Net spin moments per atom for crystals that contain manganese

For 10 crystals that contain manganese, the net spin moments per atom below were calculated with PBEsol using FLEUR MaX-R8.1. Geometries come from a prior relaxation with PBE. Unlike the other columns, the mean atomic mass comes from the formula alone.

\begin{tabular}{lrrr}
\hline
crystal & structure & net moment per atom (μB) & mean atomic mass (u) \\
\hline
MnCdTe2 & R-3m & 0.0 & 105.6 \\
MnSb & NiAs type & 1.6 & 88.3 \\
Mn4Sb3As & P-6m2 & 1.6 & 82.5 \\
MgMn3Ni8Sn4 & Pm-3m & 0.7 & 70.8 \\
Mn9AgIr2N3 & P-3m1 & 1.8 & 68.6 \\
Mn5Ge3 & P6\_3/mcm & 1.7 & 61.6 \\
MnZn & CsCl type & 0.0 & 60.2 \\
MnFe2CoB4 & Pm & 0.5 & 33.6 \\
VMnO3 & R-3 & 0.8 & 30.8 \\
MgMnO3 & cubic perovskite & 0.6 & 25.4 \\
\hline
\end{tabular}

No clear link between mean atomic mass and net spin moment per atom appears here.